This table collects calculated bulk modulus and volume per atom for 12 crystals that contain sulfur, obtained with MACE-MPA-0 in MACE. Values of mean atomic mass follow from each formula and are not outputs of the calculations.

| crystal | structure | bulk modulus (GPa) | volume per atom (Å³) | mean atomic mass (u) |
|---|---|---|---|---|
| Pb6SeS5 | P2/m | 49 | 27.754 | 123.5 |
| NaLiNbSbS6 | R3 | 26 | 24.574 | 43.7 |
| TaNbAg2S6 | Pmc2_1 | 22 | 23.927 | 68.2 |
| Cd4Se3S | Pm-3m | 61 | 22.998 | 89.8 |
| MgZn2S3 | P3m1 | 65 | 21.232 | 41.9 |
| LiInS2 | R3m | 46 | 21.012 | 46.5 |
| Cu3Se2S | Cmcm | 68 | 19.105 | 63.4 |
| MgS | rock salt | 75 | 17.726 | 28.2 |
| LiNbSO | Pmm2 | 82 | 15.977 | 37.0 |
| HfTiS2O2 | Cmmm | 107 | 15.745 | 53.7 |
| VCuS2 | P-3m1 | 76 | 14.482 | 44.7 |
| NbVCS | R3m | 135 | 12.850 | 47.0 |

The volume per atom generally runs against the bulk modulus: a higher bulk modulus mostly comes with a smaller volume per atom. Against this tendency, Pb6SeS5 combines a higher bulk modulus than TaNbAg2S6 (49 GPa against 22 GPa) with a volume per atom that is larger (27.754 Å³ against 23.927 Å³). Of all entries, NbVCS has the highest bulk modulus, 135 GPa, and TaNbAg2S6 the lowest, 22 GPa. Some of these crystals exist only on paper, and calculations of this kind do not establish whether all of them can be made.